Band gaps of crystals that contain hafnium

The table lists the band gaps of 8 crystals that contain hafnium. The values were calculated with rVV10 in VASP. The crystal structures had been relaxed with PBE+D3(BJ) before these calculations. Unlike the other values, the mean atomic mass follows directly from the formula.

```
crystal     structure  band gap (eV)  mean atomic mass (u)
ZrHf3S8          C2/m           0.79                 73.60
ZrHfS4           C2/m           0.75                 66.33
Hf2SeS3            Cm           0.67                 88.69
ZrHf2PtS8         P-1           0.51                 74.98
ZrHf2Se6        P-31m           0.16                102.45
HfSnSe2S2        P2/m           0.00                 86.54
HfTaTe2S2        P2/m           0.00                113.13
HfTaTe2Se2         Pm           0.00                128.76
```

The mean band gap is 0.55 eV for the 4 crystals that contain zirconium. It is 0.17 eV for the rest. The band gap and the mean atomic mass tend to move in opposite directions. A larger band gap usually goes with a lower mean atomic mass. The tendency does not hold for ZrHf2Se6 and HfSnSe2S2. The band gap of ZrHf2Se6 is larger: 0.16 eV against 0.00 eV. But its mean atomic mass is higher: 102.45 u against 86.54 u. Not every crystal listed here is known to be possible to make. Calculations of this kind cannot decide this, and some of the crystals exist only on paper.